# Crystals of two elements: density, mean nearest-neighbour distance and net spin moment per atom

The numbers in this table are calculated, not measured: density, mean nearest-neighbour distance and net spin moment per atom for 8 crystals of two elements, from PBE runs in GPAW.

| crystal | structure | density (g/cm³) | mean nearest-neighbour distance (Å) | net moment per atom (μB) |
|---|---|---|---|---|
| FeBi | Cmcm | 10.64 | 2.7564 | 0.00 |
| VPd3 | Cu3Au type | 10.38 | 2.7560 | 0.32 |
| CrGa4 | Immm | 5.87 | 2.5159 | 0.60 |
| Ni3Pd | P-6m2 | 9.57 | 2.5034 | 0.61 |
| TiCo2 | cubic Laves | 7.44 | 2.4912 | 0.34 |
| MnSi | P6_3/mmc | 4.01 | 2.3177 | 1.23 |
| FeO | R-3m | 6.11 | 2.1495 | 0.00 |
| FeO | P4_2/mmc | 5.76 | 1.9229 | 1.06 |

In most cases the crystal with the higher density also has the larger mean nearest-neighbour distance. Not every pair follows it. For TiCo2 the density is 7.44 g/cm³ and for CrGa4 it is 5.87 g/cm³, but the mean nearest-neighbour distance of TiCo2 (2.4912 Å) is smaller than that of CrGa4 (2.5159 Å). The density of FeBi is highest in the table at 10.64 g/cm³, while that of MnSi is lowest at 4.01 g/cm³. The density of CrGa4 (5.87 g/cm³) is almost that of FeO (P4_2/mmc) (5.76 g/cm³), while the mean nearest-neighbour distance is 2.5159 Å for CrGa4 and 1.9229 Å for FeO (P4_2/mmc).